Mean nearest-neighbour distance, formation energy and density of states near the Fermi level for a set of crystals of space group Pmm2 that contain tin

The table below lists the mean nearest-neighbour distance, formation energy and density of states near the Fermi level of 11 crystals of space group Pmm2 that contain tin, as calculated with LDA in VASP 6.6.1. Whether each of these crystals can be made is not settled by calculations of this kind. Some of them exist only on paper.

```
crystal     mean nearest-neighbour distance (Å)  formation energy (eV/atom)  DOS within 0.2 eV of the Fermi level (states/eV per atom)
Ag3Au3Sn2                                 2.895                      -0.074                                                      0.268
Ag5PdSn2                                  2.822                      -0.128                                                      0.282
Ag3Pd3Sn2                                 2.814                      -0.269                                                      0.379
NiAg5Sn2                                  2.771                      -0.004                                                      0.330
CoAg5Sn2                                  2.728                       0.081                                                      0.547
ZnHg3Pt3Sn                                2.726                      -0.071                                                      0.318
Cu3Ag3Sn2                                 2.702                       0.036                                                      0.257
Ge3SnPb4                                  2.700                       0.240                                                      0.208
Li3ZnPt3Sn                                2.641                      -0.493                                                      0.400
Ni3Cu3Sn2                                 2.543                      -0.128                                                      0.485
TiSnTeO2                                  2.189                      -1.611                                                      0.093
```

The mean nearest-neighbour distance ranges from 2.189 Å for TiSnTeO2 to 2.895 Å for Ag3Au3Sn2. No clear tendency links the mean nearest-neighbour distance with the formation energy in this set of crystals.